Table of distance to the site's neighbours and maximum gap near the Fermi level for point defects in crystals that contain sulfur

The table below lists 13 point defects in crystals that contain sulfur with their distance to the site's neighbours and maximum gap near the Fermi level, all calculated with PBE in CP2K.

| crystal | crystal structure | defect | mean distance to neighbours (Å) | max. gap near the Fermi level (eV) |
|---|---|---|---|---|
| SrS | rock salt | Ba-doped, cell of 32 atoms | 3.1322 | 2.8 |
| HfS2 | – | I-doped, sheet, cell of 36 atoms | 3.0381 | 1.4 |
| Pb3Se2S | Immm | Li-doped, cell of 30 atoms | 3.0177 | 0.5 |
| NaLuS2 | R-3m | K-doped, cell of 28 atoms | 3.0167 | 2.4 |
| ZrSO | P4/nmm | As-doped, cell of 24 atoms | 2.9594 | 0.4 |
| WSBr | F-43m | 25% Te | 2.8255 | 0.3 |
| HfSn3S8 | R-3m | 6.25% Cl | 2.8196 | 0.6 |
| GeSnTeS | R3m | 14.3% P | 2.8164 | 0.4 |
| WTeS | – | 25% Sb, sheet | 2.8039 | 0.7 |
| BiSbTe2S | – | 25% As, sheet | 2.7710 | 0.7 |
| CdZnS2 | P-4m2 | Au-doped, cell of 32 atoms | 2.4941 | 0.9 |
| Na3AsS4 | I-43m | Sn-doped, cell of 32 atoms | 2.4196 | 1.4 |
| ZnHgSiS4 | I-4 | Ge-doped, cell of 56 atoms | 2.2477 | 1.7 |

We see no clear link between the maximum gap near the Fermi level and the distance to the site's neighbours for these crystals. The largest distance to the site's neighbours in the table belongs to Ba-doped SrS (3.1322 Å), and the smallest to Ge-doped ZnHgSiS4 (2.2477 Å).